The table lists the defect formation energy and maximum gap near the Fermi level of 10 point defects in crystals that contain antimony. All values were calculated with PBE in VASP.

\begin{tabular}{lrrrr}
\hline
crystal & crystal structure & defect & defect formation energy (eV) & max. gap near the Fermi level (eV) \\
\hline
Al6SbAs5 & P3m1 & As interstitial, cell of 37 atoms & 2.627 & 0.28 \\
Sb4Te5Se & – & Se-on-Sb antisite (next to 1 Se and 5 Te), sheet, cell of 20 atoms & 0.969 & 0.36 \\
Al3GaSb4 & Cm & Sb-on-Al antisite (site 3 of 3), cell of 32 atoms & 1.651 & 0.38 \\
Sb2TeSe2 & – & Se vacancy (6-fold site), sheet, cell of 34 atoms & 1.651 & 0.50 \\
AlGaSbAs & R3m & Al-on-As antisite, cell of 28 atoms & 2.659 & 0.53 \\
BiSbTe3 & – & Te vacancy (next to 3 Bi and 3 Sb), sheet, cell of 34 atoms & 1.574 & 0.58 \\
Sb2Te3 & – & Sb-on-Te antisite (3-fold site), sheet, cell of 45 atoms & 0.624 & 0.75 \\
Li3SbTe4 & P-43m & Sb vacancy, cell of 31 atoms & 0.902 & 0.81 \\
SrSb2O6 & P-31m & Sb interstitial, cell of 28 atoms & 3.562 & 1.51 \\
Ba2BiSbCl2O4 & Amm2 & Cl vacancy (21-fold site), cell of 29 atoms & 4.056 & 2.32 \\
\hline
\end{tabular}

Across the table, the maximum gap near the Fermi level is largest for the Cl vacancy in Ba2BiSbCl2O4 and smallest for the As interstitial in Al6SbAs5. The two values are 2.32 eV and 0.28 eV. Within this table, the defect formation energy and the maximum gap near the Fermi level show no evident correlation. The mean maximum gap near the Fermi level is 0.40 eV over the 3 crystals that contain aluminium. Over all other crystals it is 0.98 eV. All defects considered here carry no charge. Atoms are exchanged with the pure elements in computing their energies.